## Worked example: formation energy and density of states near the Fermi level of crystals of space group Amm2 that contain nitrogen

Here we look at 9 crystals of space group Amm2 that contain nitrogen. Their formation energy and density of states near the Fermi level were calculated with PBEsol, using VASP, and are collected in the table. The mean atomic mass is taken from the formula, not computed in the calculations.

```
crystal      formation energy (eV/atom)  mean atomic mass (u)  DOS within 0.2 eV of the Fermi level (states/eV per atom)
Al2GaInAs3N                      −0.201                  59.7                                                       0.17
Sc3Ta3Al2N2                      −0.860                  76.0                                                       0.56
Ta2Nb3C2N3                       −0.945                  70.7                                                       0.49
Al4PN3                           −0.984                  22.6                                                       0.07
Ta3CN2                           −1.015                  97.1                                                       0.22
HfTi3CN                          −1.065                  58.0                                                       0.57
Zr3Ta2CN4                        −1.202                  70.4                                                       0.46
ZrHf3N2                          −1.406                 109.1                                                       0.44
Hf3TiN2                          −1.406                 101.9                                                       0.44
```

Of the crystals in the table, HfTi3CN has the highest density of states near the Fermi level, 0.57 states/eV per atom, and Al4PN3 the lowest, 0.07 states/eV per atom. For this set, the formation energy and the density of states near the Fermi level appear to be unrelated. The 3 crystals that contain aluminium have a mean density of states near the Fermi level of 0.27 states/eV per atom. The others have a mean of 0.44 states/eV per atom.